## Crystals of space group P3m1 compared by volume per atom and density of states near the Fermi level

Using CP2K and LDA, I worked out the volume per atom and density of states near the Fermi level of 10 crystals of space group P3m1. The results are gathered in the table. The mean atomic mass is not a result of the calculations. I read it off the formula.

| crystal | volume per atom (Å³) | DOS within 0.2 eV of the Fermi level (states/eV per atom) | mean atomic mass (u) |
|---|---|---|---|
| Co2Ni2SiGe | 10.51 | 0.7 | 56.0 |
| CoNi3SiGe | 10.58 | 0.6 | 56.0 |
| Al4AsN3 | 12.91 | 0.1 | 28.1 |
| Ni3Si5Sb | 14.22 | 0.2 | 48.7 |
| Si2Sn3C3 | 15.87 | 0.2 | 56.0 |
| CuAgSn | 17.33 | 0.3 | 96.7 |
| InBAs2 | 19.81 | 0.2 | 68.9 |
| AlSn | 21.46 | 0.5 | 72.8 |
| GaBSb2 | 22.33 | 0.1 | 81.0 |
| Ga3InSb3As | 27.82 | 0.1 | 95.5 |

The largest volume per atom in the table belongs to Ga3InSb3As, at 27.82 Å³, and the smallest to Co2Ni2SiGe, at 10.51 Å³. The mean atomic mass and the volume per atom largely move in step: the higher the one, the larger the other, as a rule. Co2Ni2SiGe and Al4AsN3 break the pattern. With 56.0 u, Co2Ni2SiGe has the higher mean atomic mass (against 28.1 u for Al4AsN3), while its volume per atom of 10.51 Å³ is smaller than the 12.91 Å³ of Al4AsN3. Likewise, CoNi3SiGe has a higher mean atomic mass than Ni3Si5Sb (56.0 u and 48.7 u), while the volume per atom of CoNi3SiGe, 10.58 Å³, is smaller than the 14.22 Å³ of Ni3Si5Sb. The 3 crystals that contain nickel average 11.77 Å³ in volume per atom. The remaining ones average 19.65 Å³.